For 8 point defects in crystals that contain aluminium, the outward shift of the neighbours, maximum shift of a host atom and defect formation energy given below were calculated with SevenNet-l3i5 using SevenNet.

<table>
<tr><th>crystal</th><th>crystal structure</th><th>defect</th><th>mean outward shift of neighbours (Å)</th><th>max. shift of a host atom (Å)</th><th>defect formation energy (eV)</th></tr>
<tr><td>AlP</td><td>wurtzite</td><td>Al-on-P antisite, cell of 36 atoms</td><td>0.205</td><td>0.249</td><td>4.62</td></tr>
<tr><td>AlGa3O6</td><td>Cm</td><td>Ga vacancy (site 1 of 3), cell of 29 atoms</td><td>0.198</td><td>0.422</td><td>9.09</td></tr>
<tr><td>LaYAl2O6</td><td>R32</td><td>Al vacancy, cell of 39 atoms</td><td>0.142</td><td>0.606</td><td>11.11</td></tr>
<tr><td>Al2SbAs</td><td>P-4m2</td><td>Al-on-As antisite, cell of 32 atoms</td><td>0.083</td><td>0.095</td><td>2.15</td></tr>
<tr><td>Al6NiRu</td><td>P-6m2</td><td>Al vacancy (next to 3 Ru), cell of 31 atoms</td><td>0.043</td><td>0.152</td><td>1.27</td></tr>
<tr><td>AlSb</td><td>zinc blende</td><td>Al-on-Sb antisite, cell of 32 atoms</td><td>-0.038</td><td>0.038</td><td>1.15</td></tr>
<tr><td>Na2AlGaO4</td><td>Pc</td><td>Al-on-Ga antisite, cell of 32 atoms</td><td>-0.082</td><td>0.096</td><td>-2.88</td></tr>
<tr><td>AlGaO3</td><td>R32</td><td>O vacancy (site 2 of 2), cell of 39 atoms</td><td>-0.094</td><td>0.369</td><td>5.12</td></tr>
</table>

The maximum shift of a host atom ranges from 0.038 Å for the Al-on-Sb antisite in AlSb to 0.606 Å for the Al vacancy in LaYAl2O6. The defect formation energy and the maximum shift of a host atom tend to rise together: a higher defect formation energy usually means a larger maximum shift of a host atom. The Al-on-As antisite in Al2SbAs and the Al vacancy in Al6NiRu go against this tendency: the Al-on-As antisite in Al2SbAs has the higher defect formation energy (2.15 eV against 1.27 eV), yet its maximum shift of a host atom, 0.095 Å, is smaller than that of the Al vacancy in Al6NiRu, 0.152 Å. The defects considered are neutral. Atoms removed or added are exchanged with the pure elements.